## Density and estimated Vickers hardness of crystals that contain phosphorus, computed values

For 13 crystals that contain phosphorus, the density and estimated Vickers hardness given here were obtained from MACE-MPA-0 calculations carried out with MACE 0.3.16.

| crystal | density (g/cm³) | estimated Vickers hardness (GPa) |
|---|---|---|
| Al4GaP5 (I-4m2) | 2.7 | 6.60 |
| AlB3P4 (P-43m) | 2.9 | 8.24 |
| Al2B4PN5 (C222) | 3.2 | 17.86 |
| B6PN5 (Cm) | 3.3 | 27.97 |
| Al4SbAs2P (Pmm2) | 3.6 | 5.16 |
| AlGa3SbP3 (P3m1) | 4.1 | 5.18 |
| AlGa3In4P8 (P3m1) | 4.1 | 5.21 |
| Ga4InP5 (I-4) | 4.1 | 6.12 |
| Al2Ga4Sb3P3 (Cm) | 4.4 | 5.02 |
| GaIn2P3 (P3m1) | 4.4 | 4.68 |
| AlIn3Sb2P2 (Cmm2) | 4.8 | 3.38 |
| GaBSbP (P3m1) | 4.9 | 6.31 |
| Ga4In4As5P3 (P3m1) | 4.9 | 4.07 |

In general, a higher estimated Vickers hardness goes along with a lower density in this set. The tendency does not hold for every pair. GaBSbP has the higher estimated Vickers hardness (6.31 GPa against 5.16 GPa for Al4SbAs2P), yet its density of 4.9 g/cm³ is higher than that of Al4SbAs2P, at 3.6 g/cm³. Taken separately, the 5 crystals that contain indium average 4.5 g/cm³ in density, and the rest average 3.6 g/cm³.